Computed values of density and mean nearest-neighbour distance for crystals that contain ruthenium

Listed below are 14 crystals that contain ruthenium with their density and mean nearest-neighbour distance, as computed with PBEsol in VASP 6.6.1.

| crystal | density (g/cm³) | mean nearest-neighbour distance (Å) |
|---|---|---|
| TiRuCN (P6_3mc) | 7.22 | 2.0006 |
| CoRh3Ru2 (P3m1) | 12.13 | 2.5940 |
| Ru3Sb (Cu3Au type) | 11.87 | 2.7598 |
| RuPbSeO3 (Amm2) | 7.72 | 2.0747 |
| Ir3Ru (Cu3Au type) | 20.27 | 2.6977 |
| Sr2NbRuO6 (P4/mmm) | 6.21 | 2.1318 |
| Ru3OsP8 (C2/m) | 7.14 | 2.2715 |
| Al2CuRu (Cmmm) | 6.96 | 2.5528 |
| Al8Ni5Cu2Ru (Cmmm) | 6.27 | 2.4950 |
| Ga3NiRu2 (P-3m1) | 10.09 | 2.5276 |
| Al4NiRu3 (Im-3m) | 7.59 | 2.5553 |
| NiRu (P4/mmm) | 11.14 | 2.5578 |
| CoNi2RuGe4 (Pm) | 8.80 | 2.3569 |
| PtRhRu2 (I4/mmm) | 15.10 | 2.6741 |

In general, the density is higher where the mean nearest-neighbour distance is larger. Al2CuRu and RuPbSeO3 are one exception. Al2CuRu has the larger mean nearest-neighbour distance of the two, 2.5528 Å compared with 2.0747 Å, while its density, 6.96 g/cm³, is lower than that of RuPbSeO3, 7.72 g/cm³. Ir3Ru has the highest density in the table, 20.27 g/cm³. The lowest value, 6.21 g/cm³, belongs to Sr2NbRuO6. The 3 crystals in the table that contain aluminium differ in mean density from the others: 6.94 g/cm³ compared with 10.70 g/cm³.